Listed are 9 crystals that contain chlorine with their band gap, mean nearest-neighbour distance and refractive index, all computed at the PBE level in the unnamed code. Such calculations leave open whether all of these crystals can be made, and some have never existed beyond paper.

```
crystal       structure  band gap (eV)  mean nearest-neighbour distance (Å)  long-wavelength refractive index
Cs2SnCl6          Fm-3m          2.654                               2.7745                               1.6
Rb2ZrCl6          Fm-3m          3.626                               2.7534                               1.7
Rb2SnBr5Cl         I4mm          1.408                               2.8794                               1.8
KSn2Cl5          I4/mcm          3.002                               2.7650                               2.0
GeSnPb2Cl8           Pm          2.886                               2.6946                               2.0
Cs2HgPdI3Cl3       Fmm2          1.350                               2.7793                               2.2
BaCaNCl             R3m          1.785                               2.6859                               2.3
Ag4Br3Cl          Pm-3m          0.632                               2.8943                               2.4
In4BrCl3             Cm          1.359                               2.9062                               2.4
```

Where the mean nearest-neighbour distance is larger, the band gap is mostly smaller. Against this, KSn2Cl5 has a larger mean nearest-neighbour distance than BaCaNCl (2.7650 Å against 2.6859 Å) but a larger band gap (3.002 eV against 1.785 eV). The mean nearest-neighbour distance is largest for In4BrCl3 and smallest for BaCaNCl, at 2.9062 Å and 2.6859 Å.